For 11 point defects in crystals that contain tin, we calculated the maximum gap near the Fermi level and maximum atomic spin moment with PBE, using GPAW 26.7.0. The results are collected in the table below.

| crystal | crystal structure | defect | max. gap near the Fermi level (eV) | max. spin moment of an atom (μB) |
|---|---|---|---|---|
| HfSnS4 | Imma | P-doped, cell of 24 atoms | 0.3 | 0.3 |
| Tl2SnAs2S6 | P-3 | S-on-Tl antisite, cell of 33 atoms | 0.3 | 0.2 |
| GeSnO4 | Cmmm | Cr-doped, cell of 24 atoms | 0.4 | 1.9 |
| ZnCdSnO4 | Pmma | Zn vacancy, cell of 27 atoms | 0.6 | 0.3 |
| Ge2SnN4 | Cc | Al-doped, cell of 28 atoms | 0.8 | 0.1 |
| Cd2Sn3O8 | C2/m | Cd vacancy, cell of 25 atoms | 1.2 | 0.3 |
| ZnSnO3 | R32 | Al-doped, cell of 40 atoms | 1.2 | 0.1 |
| MgCdSn2O6 | R3 | Cd vacancy, cell of 39 atoms | 1.7 | 0.2 |
| Mg2GeSnO6 | R3 | Sn vacancy, cell of 39 atoms | 2.1 | 0.4 |
| Ba2TiSnO6 | Fm-3m | Ti-on-Ba antisite, cell of 30 atoms | 2.3 | 0.9 |
| CaSiSnO5 | C2/c | Al-doped, cell of 32 atoms | 3.3 | 0.2 |

The 8 crystals that contain oxygen have a mean maximum gap near the Fermi level of 1.6 eV, the others one of 0.5 eV. Sorting the crystals by maximum gap near the Fermi level does not bring any clear order into their maximum atomic spin moments.